Degree of spin polarisation near the Fermi level, Fermi velocity and net spin moment per atom of crystals that contain palladium

The degree of spin polarisation near the Fermi level, Fermi velocity and net spin moment per atom given here for 12 crystals that contain palladium are results of LDA calculations carried out with Quantum ESPRESSO 7.5. Prior to these calculations, the structures had been relaxed with PBEsol. Mean atomic masses are taken from the chemical formula and are not results of the calculations.

```
crystal           mean atomic mass (u)  degree of spin polarisation (%)  mean Fermi velocity (×10⁵ m/s)  net moment per atom (μB)
FeNi2Pd (R3m)                       70                               67                             2.6                     1.051
FeCo2Pd (P4/mmm)                    70                               64                             3.4                     1.602
Ni3Pd (R-3m)                        71                               77                             2.5                     0.576
CoNi2Pd (P3m1)                      71                               75                             2.5                     0.864
Co2NiPd (Cmmm)                      71                               75                             3.1                     1.131
Co3Pd (P4/mmm)                      71                               71                             3.1                     1.343
FeNiPd (Imm2)                       74                               56                             3.6                     1.229
FeCoPd (P3m1)                       74                               70                             2.4                     1.545
FePd (P4/mmm)                       81                               57                             4.8                     1.608
CoPd (P4/mmm)                       83                               76                             3.3                     1.111
Fe2PdPt (I4/mmm)                   103                               44                             4.4                     1.609
Fe2PdPt (Cmmm)                     103                               44                             4.3                     1.601
```

Where the Fermi velocity is higher, the degree of spin polarisation near the Fermi level is usually lower. An exception is CoPd: its Fermi velocity is higher than that of FeCoPd (3.3 ×10⁵ m/s against 2.4 ×10⁵ m/s), yet its degree of spin polarisation near the Fermi level is higher (76 % against 70 %).